The table lists degree of spin polarisation near the Fermi level and maximum atomic spin moment for 10 crystals that contain silicon, calculated with SCAN in VASP. Structures had been relaxed with PBEsol before these calculations. Mean atomic mass is fixed by the formula, so it is not a result of these calculations.

| crystal | degree of spin polarisation (%) | mean atomic mass (u) | max. spin moment of an atom (μB) |
|---|---|---|---|
| CrSiPb (C2) | 1.2 | 96 | 3.10 |
| Co2SiGe (P4/mmm) | 18.3 | 55 | 0.80 |
| CrCdSi (C2) | 5.9 | 64 | 1.81 |
| HfMnSi2Pb2 (C2/m) | 24.2 | 117 | 4.00 |
| AgRu3Si2 (P6/mmm) | 27.7 | 78 | 0.90 |
| La2FeSiO6 (P4/mmm) | 54.6 | 46 | 3.01 |
| La2MnSiO6 (P4/mmm) | 58.8 | 46 | 3.40 |
| Zr2VRu3Si3 (Amm2) | 22.7 | 69 | 1.49 |
| LaMnSi2 (Cmcm) | 9.7 | 63 | 2.23 |
| Hf2VRu3Si3 (Amm2) | 26.6 | 88 | 1.50 |

Here the mean atomic mass says little about the maximum atomic spin moment. Among the 3 crystals that contain manganese, the mean maximum atomic spin moment is 3.21 μB. Among the others it is 1.80 μB. Maximum atomic spin moment ranges from 0.80 μB for Co2SiGe to 4.00 μB for HfMnSi2Pb2.